Single layers and their calculated effective electron mass and energy above the bulk

This table holds calculated values of the effective electron mass and energy above the bulk for 9 single layers, obtained with PBE+D3 in CP2K.

| crystal | electron mass (mₑ) | energy above the bulk (J/m²) |
|---|---|---|
| BiSbTe3 | 0.10 | 0.338 |
| GaInTeSe | 0.16 | 0.303 |
| ZnSn3O4 | 0.66 | 0.356 |
| Cd2SbPS6 | 0.22 | 0.298 |
| GaTe | 0.11 | 0.274 |
| Ge2CO2 | 0.32 | 0.383 |
| SnSe2 | 0.33 | 0.324 |
| PbO | 0.37 | 0.331 |
| BiSbTe2Se | 0.10 | 0.354 |

In this table, the effective electron mass does not follow the energy above the bulk in any clear way. Splitting the table, we find a mean energy above the bulk of 0.357 J/m² for the 3 crystals that contain oxygen and of 0.315 J/m² for the rest. Ge2CO2 has the highest energy above the bulk in the table, 0.383 J/m², and GaTe has the lowest, 0.274 J/m².